Computed mean nearest-neighbour distance, elastic constant C12 and Debye temperature across a set of crystals that contain platinum

The table below lists the mean nearest-neighbour distance, elastic constant C12 and Debye temperature of 10 crystals that contain platinum, all calculated with PET-OMat-S in UPET 0.3.1.

| crystal | structure | mean nearest-neighbour distance (Å) | C12 (GPa) | elastic Debye temperature (K) |
|---|---|---|---|---|
| La2ZnPt | P4/mmm | 3.198 | 50 | 146.66 |
| SrAlPt | P-6m2 | 2.797 | 82 | 167.22 |
| Y3Pt4 | R-3 | 2.862 | 94 | 188.43 |
| Mg2PtSn | P6_3/mmc | 2.724 | 108 | 261.56 |
| Pd3Pt3Si2Ge | P-62m | 2.463 | 183 | 263.84 |
| LaGa5Pt | P4/mmm | 2.770 | 22 | 287.34 |
| FePdPt | P3m1 | 2.638 | 122 | 312.01 |
| Co3Cu2Pt2 | I4/mmm | 2.536 | 97 | 356.98 |
| Co2Cu2Pt | R3m | 2.552 | 131 | 367.11 |
| Co3Ni3Pt | R3m | 2.489 | 148 | 431.11 |

Of all entries, LaGa5Pt has the lowest elastic constant C12 at 22 GPa, whereas Pd3Pt3Si2Ge reaches 183 GPa, the highest elastic constant C12 listed. Moving to entries with a higher elastic constant C12, one usually finds that the mean nearest-neighbour distance is smaller. Compared with LaGa5Pt, Y3Pt4 has a higher elastic constant C12 (94 GPa vs. 22 GPa) and still a larger mean nearest-neighbour distance (2.862 Å vs. 2.770 Å), contrary to the trend.